## Volume per atom, density and band gap of crystals of two elements

The table covers 12 crystals of two elements. Its columns give the volume per atom, density and band gap, as calculated with PBE+SOC in VASP.

```
crystal,structure,volume per atom (Å³),density (g/cm³),band gap (eV)
BaS,rock salt,33.64,4.18,2.1
MgSe,rock salt,20.90,4.10,1.6
ZrB2,P6/mmm,10.28,6.07,0.0
CuI,zinc blende,28.07,5.63,1.0
HfB2,P6/mmm,9.94,11.14,0.0
GaSb,zinc blende,29.99,5.30,0.0
CdS,zinc blende,26.15,4.59,1.0
CdSe,zinc blende,29.87,5.32,0.4
ZrO2,P4_2/nmc,11.54,5.91,4.0
TaN,NiAs type,10.94,14.80,0.0
RbH,rock salt,27.60,2.60,2.9
KBr,rock salt,37.64,2.62,4.2
```

Crystals with a larger band gap mostly have a lower density. The tendency does not hold for ZrO2 and CdS. The band gap of ZrO2 is larger: 4.0 eV against 1.0 eV. But its density is higher: 5.91 g/cm³ against 4.59 g/cm³. CuI is another exception. Its band gap of 1.0 eV is larger than that of GaSb (0.0 eV), yet its density of 5.63 g/cm³ is higher than the 5.30 g/cm³ of GaSb.